Results for point defects in crystals that contain silicon: defect formation energy and density of states near the Fermi level

This table holds calculated defect formation energy and density of states near the Fermi level for 14 point defects in crystals that contain silicon, obtained with PBEsol in GPAW.

\begin{tabular}{lrrrr}
\hline
crystal & crystal structure & defect & defect formation energy (eV) & DOS within 0.4 eV of the Fermi level (states/eV per atom) \\
\hline
TaWSi4 & Cmmm & W vacancy, cell of 35 atoms & 4.510 & 0.34 \\
Si4GeSn3 & P-43m & Sn interstitial, cell of 33 atoms & 2.891 & 0.29 \\
Ti3SiC2 & P6\_3/mmc & Si vacancy, cell of 47 atoms & 2.442 & 0.35 \\
NiSi2 & I4/mmm & Ni vacancy, −0.75\% biaxial strain in the (001) plane, cell of 23 atoms & 2.346 & 0.28 \\
NbSi2 & P6\_222 & Si vacancy, cell of 26 atoms & 1.940 & 0.35 \\
CaMgSi2Ge2 & R3m & C interstitial, cell of 25 atoms & 1.938 & 0.18 \\
WSiC2 & P3m1 & Si-on-C antisite (next to 3 Si and 1 W), cell of 32 atoms & 1.896 & 0.35 \\
Ru2Si & Pnma & Ru vacancy (site 2 of 2), cell of 23 atoms & 1.784 & 0.86 \\
Nb2VSi6 & C222 & V-on-Si antisite (next to 2 Nb, 5 Si and 3 V), cell of 36 atoms & 1.609 & 0.41 \\
Si2GeC3 & Cm & Si vacancy (site 1 of 4), cell of 35 atoms & 1.523 & 0.23 \\
TiNiSi2 & Pmmn & Ti-on-Ni antisite, cell of 32 atoms & 0.581 & 0.51 \\
Ti2TaNbSi8 & Cm & Si vacancy (site 4 of 6), cell of 23 atoms & 0.569 & 0.29 \\
NiSi & Pmmn & Si vacancy, cell of 31 atoms & 0.367 & 0.23 \\
LaYSi & I4/mmm & Si interstitial, cell of 31 atoms & -0.197 & 0.97 \\
\hline
\end{tabular}

The lowest defect formation energy in the table belonged to the Si interstitial in LaYSi (-0.197 eV), the highest to the W vacancy in TaWSi4 (4.510 eV). The density of states near the Fermi level and the defect formation energy did not appear to be related in any clear way here.